Here we collect 9 arsenic vacancies together with their outward shift of the neighbours and maximum shift of a host atom. Every value was calculated with PBEsol, using GPAW.

| crystal | crystal structure | defect | mean outward shift of neighbours (Å) | max. shift of a host atom (Å) |
|---|---|---|---|---|
| Ga2SbAs | R3m | As vacancy, cell of 27 atoms | -0.625 | 2.36 |
| AlGa3Sb3As | R3m | As vacancy, cell of 31 atoms | -0.547 | 2.11 |
| Al2SbAs | P-4m2 | As vacancy, cell of 31 atoms | -0.337 | 0.53 |
| AlGa5As6 | R3 | As vacancy (site 4 of 4), cell of 23 atoms | -0.320 | 0.37 |
| In2AsP | Pm | As vacancy (site 3 of 3), cell of 23 atoms | -0.198 | 0.26 |
| AlGa2As3 | P3m1 | As vacancy (next to 4 Ga), cell of 23 atoms | -0.197 | 0.59 |
| AlGaInAs3 | P3m1 | As vacancy (next to 1 Al and 3 Ga), cell of 23 atoms | -0.196 | 0.58 |
| B2AsP | P-4m2 | As vacancy, cell of 31 atoms | 0.054 | 0.09 |
| Zr2As3Se | P4mm | As vacancy (5-fold site), cell of 23 atoms | 0.067 | 0.09 |

Splitting the table in two, we find a mean maximum shift of a host atom of 1.67 Å for the 3 crystals that contain antimony and of 0.33 Å for the rest. On the whole, the outward shift of the neighbours is smaller where the maximum shift of a host atom is larger, although this is a tendency and not a strict rule. The As vacancy in AlGa2As3 and the As vacancy in Al2SbAs go against the tendency. Although the maximum shift of a host atom of the As vacancy in AlGa2As3 is larger (0.59 Å versus 0.53 Å), its outward shift of the neighbours is larger than that of the As vacancy in Al2SbAs (-0.197 Å versus -0.337 Å).